# A look at crystals of space group P-3m1 through their formation energy and density of states near the Fermi level

Using CP2K 2026.2 and the rev-vdW-DF2 method, we computed the formation energy and density of states near the Fermi level for 15 crystals of space group P-3m1, and the table gathers them in one place. It is worth keeping in mind that such calculations cannot tell whether every one of these crystals can be produced. Some of them are known only from theory.

```
crystal	formation energy (eV/atom)	DOS within 0.2 eV of the Fermi level (states/eV per atom)
HfTaSe4	-1.0565	0.388
AgAuB2C2	0.3040	0.217
InAuB2C2	0.4016	0.209
Ti3C2	-0.8367	0.651
ZrW2N3	-0.7087	0.465
Al3Pd2	-0.7430	0.235
ZrNb2N3	-1.4611	0.457
NbSiC2	0.1616	0.190
HfTaN2	-1.3614	0.419
LiAuB2C2	-0.0047	0.265
Cd3Pd2	-0.2701	0.380
Nb2SnS6	-0.9366	0.494
In3Pd2	-0.4165	0.312
Zr2TiN3	-1.9854	0.345
Ge2Sb2Te5	-0.1317	0.100
```

Crystals with a higher formation energy tend to have a lower density of states near the Fermi level. One exception is Ti3C2. Its formation energy of -0.8367 eV/atom is higher than the -1.9854 eV/atom of Zr2TiN3, but its density of states near the Fermi level, at 0.651 states/eV per atom, is higher than that of Zr2TiN3, at 0.345 states/eV per atom.

Of all the crystals in the table, InAuB2C2 has the highest formation energy, at 0.4016 eV/atom, and Zr2TiN3 has the lowest, at -1.9854 eV/atom. On average, the formation energy is -1.3792 eV/atom for the 4 crystals that contain nitrogen and -0.3208 eV/atom for the remaining ones.